**Calculated mean nearest-neighbour distance, band gap and ionisation energy of films with (110) faces**

The mean nearest-neighbour distance, band gap and ionisation energy of 10 films with (110) faces are shown below. They were computed with GPAW 26.7.0 at the PBE level.

```
crystal        crystal structure                     film  mean nearest-neighbour distance (Å)  band gap (eV)  ionisation energy (eV)
BaS(110)               rock salt                   13.7 Å                               3.0936           1.91                   3.850
RbNaICl(110)                P4mm                   12.9 Å                               2.9444           3.86                   5.737
PbSe(110)              rock salt                   17.6 Å                               2.9203           0.80                   4.655
GaSb(110)            zinc blende                   17.6 Å                               2.6799           0.40                   4.485
Cd2TeSe(110)                   –   9 Å, Te at the surface                               2.6666           1.23                   5.250
Cd7Te2S5(110)                  –  15 Å, Te at the surface                               2.5625           0.68                   4.998
LiCl(110)              rock salt                   20.0 Å                               2.4960           5.17                   6.745
SiSe2(110)                 I-42d                   10.0 Å                               2.2492           1.94                   6.166
SrC2(110)                 I4/mmm                    5.8 Å                               1.7668           2.00                   4.633
BN(110)              zinc blende                    6.4 Å                               1.5119           2.22                   6.531
```

The band gap of LiCl(110) is 5.17 eV. This is the largest value in the table. The band gap of GaSb(110) is the smallest, at 0.40 eV. The band gap and the ionisation energy tend to rise together. A larger band gap usually goes with a higher ionisation energy. The tendency does not hold for BaS(110) and Cd7Te2S5(110). The band gap of BaS(110) is larger: 1.91 eV against 0.68 eV. But its ionisation energy is lower: 3.850 eV against 4.998 eV.